This data set lists the elastic constant C12 and static permittivity of 10 crystals that contain oxygen, all calculated with LDA in Quantum ESPRESSO.

```
crystal                    C12 (GPa)  static relative permittivity
MgO (rock salt)                95.67                          9.75
BaZrO3 (cubic perovskite)      88.17                         59.59
BaO (rock salt)                51.34                         62.46
BaTiO3 (R3m)                   94.40                         87.67
HfO2 (rutile)                 214.74                         23.95
CaO (rock salt)                63.13                         14.74
SrO (rock salt)                52.31                         18.24
K2O (antifluorite)             19.89                          7.70
BaO2 (I4/mmm)                  85.75                         13.46
SiO2 (rutile)                 222.83                         10.44
```

There is no evident connection between the static permittivity and the elastic constant C12 of the crystals listed here. The elastic constant C12 is highest for SiO2, with 222.83 GPa, and lowest for K2O, with 19.89 GPa. The elastic constant C12 decreases throughout the series MgO 95.67 GPa, CaO 63.13 GPa, SrO 52.31 GPa, BaO 51.34 GPa, in which only one element changes, going down its group.